Table of lattice parameter c and lattice parameter b: crystals of space group Amm2 that contain phosphorus

Each row gives the calculated lattice parameter c and lattice parameter b of one of 9 crystals of space group Amm2 that contain phosphorus (PBEsol, ABINIT 10.8.3).

```
crystal      c (Å)  b (Å)
Ga2In2Sb3P   12.36   8.67
Al2Ga2AsP3   11.02   7.80
AlGa3AsP3    11.01   7.79
Al2GaInAs3P  11.42   8.11
AlGa2InP4    11.15   7.85
Al4AsP3      11.05   7.82
AlGa3P4      10.90   7.71
Al3GaAsP3    11.04   7.81
Al2Ga2Sb3P   11.92   8.45
```

The sequence by lattice parameter b and the sequence by lattice parameter c are identical. The largest lattice parameter b belongs to Ga2In2Sb3P (8.67 Å), the smallest to AlGa3P4 (7.71 Å). Averaged over the 3 crystals that contain indium, the lattice parameter b is 8.21 Å, against 7.90 Å for the remainder.